## Gap between filled and empty levels, change in volume per atom and substitution energy of silicon-doped crystals that contain oxygen

These are calculated values, not measured ones: gap between filled and empty levels, change in volume per atom and substitution energy for 6 silicon-doped crystals that contain oxygen, computed with r2SCAN using the unnamed plane-wave code.

```
crystal	crystal structure	defect	gap between filled and empty levels (eV)	change in volume (%)	substitution energy (eV)
In2Ge2O7	C2/m	Si-doped, cell of 33 atoms	2.9	-1.56	-3.631
Li2PNO2	Cmc2_1	Si-doped, cell of 36 atoms	0.4	1.61	1.224
NbInO4	P2/c	Si-doped, cell of 24 atoms	0.1	-5.71	0.210
CaO	rock salt	Si-doped, cell of 32 atoms	0.0	6.14	11.168
Li2GeO3	Cmc2_1	Si-doped, cell of 36 atoms	4.6	-1.27	-3.571
La2MgGeO6	R-3	Si-doped, cell of 40 atoms	4.8	-1.41	-3.126
```

There is a tendency for the gap between filled and empty levels to be smaller where the substitution energy is higher. Compare Si-doped La2MgGeO6 with Si-doped In2Ge2O7: at -3.126 eV against -3.631 eV, the substitution energy of Si-doped La2MgGeO6 is higher, while its gap between filled and empty levels of 4.8 eV is larger than the 2.9 eV of Si-doped In2Ge2O7. For the 3 crystals that contain germanium, the mean gap between filled and empty levels comes to 4.1 eV, compared with 0.2 eV for all other entries. These are neutral defects, and the energies assume exchange of atoms with the pure elements.